# Calculated minimum direct gaps for crystals of three elements

For 12 crystals of three elements, the table reports the minimum direct gaps, computed at the r2SCAN0 level in VASP. The crystal structures were relaxed beforehand with PBE. The mean atomic mass is determined by the formula and is therefore independent of the method used.

```
crystal	structure	minimum direct gap (eV)	mean atomic mass (u)
Al2SbAs	P-4m2	2.216	62.66
GaAlAs2	R3m	2.329	61.64
YAlN2	P-6m2	2.354	35.98
Cs2TeSe2	Cmc2_1	2.413	110.27
Si3PbC4	P3m1	2.731	42.44
TaAlO4	Cmmm	4.465	45.32
SrTiO3	cubic perovskite	4.645	36.70
SiGe6O8	P6_3mc	4.743	39.46
KCdCl3	cubic perovskite	5.077	51.57
SrHfO3	cubic perovskite	6.811	62.82
Hf2GeO6	C222	7.016	58.40
LaYO3	Pnma	7.487	55.16
```

Within the present data, the minimum direct gap gives little indication of the mean atomic mass. The 6 crystals that contain oxygen have a mean minimum direct gap of 5.861 eV, compared with 2.853 eV for the others.